This table covers 8 films that contain arsenic. Their electron affinity, band gap and ionisation energy come from r2SCAN calculations run in VASP. All calculations use structures previously relaxed with LDA.

<table>
<tr><th>crystal</th><th>crystal structure</th><th>film</th><th>electron affinity (eV)</th><th>band gap (eV)</th><th>ionisation energy (eV)</th></tr>
<tr><td>Al3As2P(100)</td><td>I-4m2</td><td>7.9 Å</td><td>4.25</td><td>1.483</td><td>5.74</td></tr>
<tr><td>GaAl3As4(010)</td><td>Cm</td><td>8.0 Å</td><td>3.76</td><td>1.958</td><td>5.72</td></tr>
<tr><td>Ga2In2As3P(11-20)</td><td>R3m</td><td>4.1 Å</td><td>3.56</td><td>1.910</td><td>5.47</td></tr>
<tr><td>In3AsP2(11-20)</td><td>P3m1</td><td>8.3 Å</td><td>3.81</td><td>1.520</td><td>5.33</td></tr>
<tr><td>B3SbAsP(11-20)</td><td>P3m1</td><td>6.8 Å</td><td>4.73</td><td>0.522</td><td>5.25</td></tr>
<tr><td>AlGaSbAs(11-20)</td><td>P3m1</td><td>8.3 Å</td><td>3.95</td><td>1.299</td><td>5.24</td></tr>
<tr><td>PdAs2(001)</td><td>Pa-3</td><td>6.0 Å</td><td>4.82</td><td>0.232</td><td>5.05</td></tr>
<tr><td>CuAsS(100)</td><td>Pnma</td><td>11.2 Å</td><td>4.10</td><td>0.264</td><td>4.36</td></tr>
</table>

In most pairs, the crystal with the larger band gap has the smaller electron affinity. Compare Al3As2P(100) with AlGaSbAs(11-20): the band gap is 1.483 eV against 1.299 eV, while the electron affinity is 4.25 eV against 3.95 eV, so Al3As2P(100) has the larger electron affinity despite the larger band gap. The 3 crystals that contain gallium have a mean electron affinity of 3.76 eV, the others one of 4.34 eV.